Computed density, minimum direct gap and volume per atom of crystals of two elements

Below are 10 crystals of two elements. Their density, minimum direct gap and volume per atom come from PBE calculations carried out in CP2K 2026.2. Only the mean atomic mass is taken from the formula. The other values are calculated.

| crystal | structure | density (g/cm³) | mean atomic mass (u) | minimum direct gap (eV) | volume per atom (Å³) |
|---|---|---|---|---|---|
| SiO2 | Imma | 1.8 | 20 | 6.13 | 19.0 |
| Ca2Si | antifluorite | 2.0 | 36 | 0.63 | 30.7 |
| Si4C | C2 | 2.6 | 25 | 0.70 | 15.7 |
| Si3Ge | Fmm2 | 2.9 | 39 | 0.49 | 22.4 |
| MgSe | zinc blende | 3.2 | 52 | 2.48 | 27.0 |
| GeO2 | P6_422 | 3.4 | 35 | 2.87 | 16.9 |
| ScN | P6_3/mmc | 3.6 | 29 | 1.17 | 13.5 |
| BN | NiAs type | 3.8 | 12 | 5.10 | 5.5 |
| PbCl2 | rutile | 4.4 | 93 | 3.23 | 34.7 |
| CoF2 | rutile | 4.4 | 32 | 0.87 | 12.1 |

Of all entries, PbCl2 has the largest volume per atom (34.7 Å³) and BN has the smallest (5.5 Å³). The volume per atom and the mean atomic mass tend to rise together: a larger volume per atom usually means a higher mean atomic mass. The tendency does not hold for SiO2 and CoF2. Although SiO2 has the larger volume per atom, 19.0 Å³ compared with 12.1 Å³, its mean atomic mass of 20 u is lower than the 32 u of CoF2.